## Densities of crystals of space group F-43m that contain fluorine

The 13 crystals of space group F-43m that contain fluorine in the table come with their densities. These are PBE results from VASP 6.6.1. The mean atomic mass follows directly from each formula. Volumes from PBE tend to be a little too large. As a result, densities are a little too low.

| crystal | density (g/cm³) | mean atomic mass (u) |
|---|---|---|
| Si3F4 | 2.4 | 22.9 |
| YGeF5 | 3.7 | 36.6 |
| CoGeF4 | 5.0 | 34.6 |
| TaF4 | 7.7 | 51.4 |
| NaTa4F | 10.2 | 127.6 |
| BiCl4F | 4.9 | 61.6 |
| HfTa4F | 12.6 | 153.5 |
| KZnF3 | 3.2 | 32.3 |
| HoHgF4 | 9.2 | 73.6 |
| Si5F | 2.9 | 26.6 |
| WBrF4 | 8.6 | 56.6 |
| CaZrF4 | 4.6 | 34.5 |
| PdGeF4 | 6.0 | 42.5 |

The density ranges from 2.4 g/cm³ for Si3F4 to 12.6 g/cm³ for HfTa4F. In this table, density and mean atomic mass tend to rise together. The tendency does not hold for TaF4 compared with BiCl4F. TaF4 has the higher density, 7.7 g/cm³ against 4.9 g/cm³. Its mean atomic mass of 51.4 u is still lower than the 61.6 u of BiCl4F. BiCl4F is less dense than TaF4 despite its heavier atoms. This comes down to volume per atom. It is 20.97 Å³ for BiCl4F and 11.14 Å³ for TaF4. Mass over volume per atom gives density, so nothing else is needed to explain it.